Here you will find 14 boron-doped crystals, each with its distance to the site's neighbours and substitution energy as calculated in SevenNet 0.13.0 at the SevenNet-l3i5 level.

| crystal | crystal structure | defect | mean distance to neighbours (Å) | substitution energy (eV) |
|---|---|---|---|---|
| Si4Ge3Sn | P3m1 | B-doped, cell of 32 atoms | 2.098 | 0.93 |
| Si | diamond | B-doped, cell of 32 atoms | 2.053 | 0.17 |
| Hf5C2N3 | R-3m | B-doped, cell of 30 atoms | 2.333 | 0.98 |
| SiGe | zinc blende | B-doped, cell of 32 atoms | 2.089 | 0.85 |
| Pb2TeS | R-3m | B-doped, cell of 28 atoms | 2.768 | 4.49 |
| SiGe2Pb | P-4m2 | B-doped, cell of 32 atoms | 2.103 | 0.85 |
| TiSiC2 | P3m1 | B-doped, cell of 36 atoms | 1.814 | 2.19 |
| Nb2CN | Amm2 | B-doped, cell of 24 atoms | 2.270 | -0.46 |
| Hf2HC | R-3m | B-doped, cell of 28 atoms | 2.332 | 0.74 |
| SiC | zinc blende | B-doped, cell of 54 atoms | 1.799 | 1.46 |
| ZrTiN2 | P2/m | B-doped, cell of 32 atoms | 2.265 | 1.86 |
| Ge7C | P-43m | B-doped, cell of 32 atoms | 2.081 | -1.25 |
| SiO2 | C2/c | B-doped, cell of 24 atoms | 1.470 | 4.05 |
| C | diamond | B-doped, cell of 32 atoms | 1.610 | 1.03 |

The substitution energy ranges from -1.25 eV for B-doped Ge7C up to 4.49 eV for B-doped Pb2TeS. The substitution energy does not follow the distance to the site's neighbours in any clear way here. B-doped Nb2CN and B-doped ZrTiN2 have nearly the same distance to the site's neighbours (2.270 Å and 2.265 Å) but clearly different substitution energies (-0.46 eV and 1.86 eV). The defects are neutral, and their energies are for atoms exchanged with the pure elements.